**Minimum direct gap, ionisation energy and electron affinity across a set of films that contain indium**

Using VASP 6.6.1 at the r2SCAN level, we computed the minimum direct gap, ionisation energy and electron affinity of 8 films that contain indium. The table collects these results. The structures used here were not relaxed with the same method: they had been relaxed with PBEsol beforehand.

```
crystal          crystal structure                    film  minimum direct gap (eV)  ionisation energy (eV)  electron affinity (eV)
GaInN2(11-20)                    –  7 Å, Ga at the surface                    1.210                     5.9                     4.7
InP(110)               zinc blende                   6.2 Å                    1.325                     5.4                     4.6
InAlSb2(11-20)                 R3m                   4.5 Å                    1.657                     5.2                     3.7
GaIn2As3(010)                   Cc                  12.6 Å                    1.040                     5.1                     4.1
ScInS2(11-20)                    –   7 Å, S at the surface                    1.359                     5.1                     4.0
In5SbAs4(100)                I-4m2                   4.4 Å                    1.410                     5.0                     3.6
GaInBiAs(11-20)                R3m                   4.4 Å                    1.625                     4.9                     3.6
InSb(10-10)               wurtzite                  15.9 Å                    0.726                     4.7                     4.0
```

Compare the electron affinity with the minimum direct gap: where the first is larger, the second is usually smaller. Compare InP(110) with InSb(10-10). Although InP(110) has the larger electron affinity of the two (4.6 eV against 4.0 eV), its minimum direct gap of 1.325 eV is larger than the 0.726 eV of InSb(10-10). The minimum direct gap is largest for InAlSb2(11-20), at 1.657 eV, and smallest for InSb(10-10), at 0.726 eV.